This section reports mean nearest-neighbour distance and formation energy of 7 crystals that contain carbon, computed with PET-OMat-S in UPET.

| crystal | mean nearest-neighbour distance (Å) | formation energy (eV/atom) |
|---|---|---|
| NbSiSnC (Cm) | 2.1834 | 0.3955 |
| NbAl3C4 (Cmmm) | 2.1448 | 0.2371 |
| SiGeC (P3m1) | 2.0269 | 0.3664 |
| Zr2Si3C5 (R3m) | 1.9764 | −0.0619 |
| TaSi5SnC5 (P3m1) | 1.9627 | 0.1711 |
| Si2SnC3 (Cm) | 1.9357 | 0.2070 |
| Si2GeC3 (I-4m2) | 1.9137 | −0.0475 |

In this table the formation energy is highest for NbSiSnC and lowest for Zr2Si3C5, with values of 0.3955 eV/atom and −0.0619 eV/atom. Crystals with a higher formation energy tend to have a larger mean nearest-neighbour distance as well, though not in every case. A counterexample is Si2SnC3 against Zr2Si3C5: its formation energy is higher (0.2070 eV/atom against −0.0619 eV/atom), but its mean nearest-neighbour distance of 1.9357 Å is smaller than the 1.9764 Å of Zr2Si3C5.